This table collects rev-vdW-DF2 results for the outward shift of the neighbours and defect formation energy of 16 point defects in crystals that contain molybdenum. I performed the calculations with VASP.

| crystal | crystal structure | defect | mean outward shift of neighbours (Å) | defect formation energy (eV) |
|---|---|---|---|---|
| WMo3Te8 | P-6m2 | Mo vacancy (site 2 of 2), cell of 35 atoms | -0.1 | 3.442 |
| CrMoSe2S2 | P3m1 | Cr vacancy, cell of 23 atoms | 0.0 | 4.070 |
| WMoTeSe3 | P3m1 | W-on-Te antisite, cell of 24 atoms | -0.2 | 4.484 |
| Mo2Te2SeS | P3m1 | Te vacancy (site 4 of 4), cell of 35 atoms | -0.1 | 2.040 |
| VMoS4 | P-6m2 | V-on-Mo antisite, cell of 24 atoms | -0.1 | 0.128 |
| WMoTe2Se2 | P-6m2 | Se-on-Te antisite, cell of 24 atoms | 0.0 | -0.811 |
| WMoO6 | Pm | Mo vacancy, cell of 31 atoms | -0.3 | 10.846 |
| MoTe2 | P6_3/mmc | Mo-on-Te antisite, +2% biaxial strain in the (0001) plane, cell of 24 atoms | -0.1 | 4.962 |
| Mo4TeSe5S2 | P3m1 | Mo-on-Se antisite (site 3 of 5), cell of 36 atoms | -0.1 | 4.480 |
| VMoSe2S2 | P-6m2 | Mo-on-S antisite, cell of 24 atoms | -0.2 | 4.595 |
| WMo3Te7S | P3m1 | Mo vacancy (site 3 of 3), cell of 35 atoms | -0.1 | 3.298 |
| W2Mo2TeSe7 | Pm | Mo vacancy (next to 5 Se and 1 Te), cell of 23 atoms | -0.1 | 4.801 |
| TaMo3Se4S4 | P3m1 | Se vacancy (site 1 of 4), cell of 35 atoms | 0.0 | 2.820 |
| Mo2SeS3 | P-6m2 | S vacancy (site 1 of 3), cell of 35 atoms | 0.0 | 3.278 |
| W3MoSe8 | P-6m2 | Mo-on-Se antisite (site 2 of 4), cell of 36 atoms | -0.2 | 4.852 |
| Mo2Sn2Se7S | P3m1 | Se vacancy (site 2 of 7), cell of 35 atoms | 0.3 | 2.565 |

Across the table, the defect formation energy and the outward shift of the neighbours broadly move in opposite directions. An exception is found for the Cr vacancy in CrMoSe2S2 and the Te vacancy in Mo2Te2SeS: the defect formation energy of the Cr vacancy in CrMoSe2S2 is higher (4.070 eV against 2.040 eV), yet its outward shift of the neighbours is larger (0.0 Å against -0.1 Å). At the upper end of the defect formation energy values lies the Mo vacancy in WMoO6 with 10.846 eV. At the lower end lies the Se-on-Te antisite in WMoTe2Se2 with -0.811 eV. The energies I report are for neutral defects, where the exchanged atoms come from or go to the pure elements.